### Table: linear thermal expansion coefficient at 300 K, band gap, mean nearest-neighbour distance and elastic constant C44 for crystals of space group R-3m that contain tellurium

Below are 12 crystals of space group R-3m that contain tellurium with their linear thermal expansion coefficient at 300 K, band gap, mean nearest-neighbour distance and elastic constant C44, as calculated in VASP with PBEsol.

```
crystal  linear thermal expansion at 300 K (×10⁻⁶/K)  band gap (eV)  mean nearest-neighbour distance (Å)  C44 (GPa)
KLaTe2                                          18.3           1.53                                 3.28         17
RbYTe2                                          17.1           1.16                                 3.20         20
KYTe2                                           17.9           1.13                                 3.17         20
CsYTe2                                          16.2           1.11                                 3.24         21
LiYTe2                                          21.6           0.73                                 3.00         19
LiSbTe2                                         23.7           0.67                                 2.99         22
NaSbTe2                                         21.4           0.66                                 3.10         18
YTlTe2                                          18.0           0.28                                 3.14         31
SnPbTe2                                         18.6           0.24                                 3.17         48
LuTlTe2                                         17.7           0.23                                 3.11         32
AgInTe2                                         19.1           0.00                                 2.94         32
InSbTe2                                         18.9           0.00                                 3.11         43
```

- On the whole, the linear thermal expansion coefficient at 300 K and the mean nearest-neighbour distance move in opposite directions: a larger linear thermal expansion coefficient at 300 K tends to come with a smaller mean nearest-neighbour distance.
- KLaTe2 and LuTlTe2 do not follow this. The linear thermal expansion coefficient at 300 K of KLaTe2 is larger (18.3 ×10⁻⁶/K versus 17.7 ×10⁻⁶/K), but its mean nearest-neighbour distance of 3.28 Å is larger than the 3.11 Å of LuTlTe2.
- Likewise, LiYTe2 has the larger linear thermal expansion coefficient at 300 K when set against AgInTe2 (21.6 ×10⁻⁶/K and 19.1 ×10⁻⁶/K), yet its mean nearest-neighbour distance is larger, with 3.00 Å for LiYTe2 and 2.94 Å for AgInTe2.
- Down the group, the linear thermal expansion coefficient at 300 K drops step by step: KYTe2 17.9 ×10⁻⁶/K, RbYTe2 17.1 ×10⁻⁶/K, CsYTe2 16.2 ×10⁻⁶/K.
- The 3 crystals that contain antimony have a mean linear thermal expansion coefficient at 300 K of 21.3 ×10⁻⁶/K, the others one of 18.3 ×10⁻⁶/K.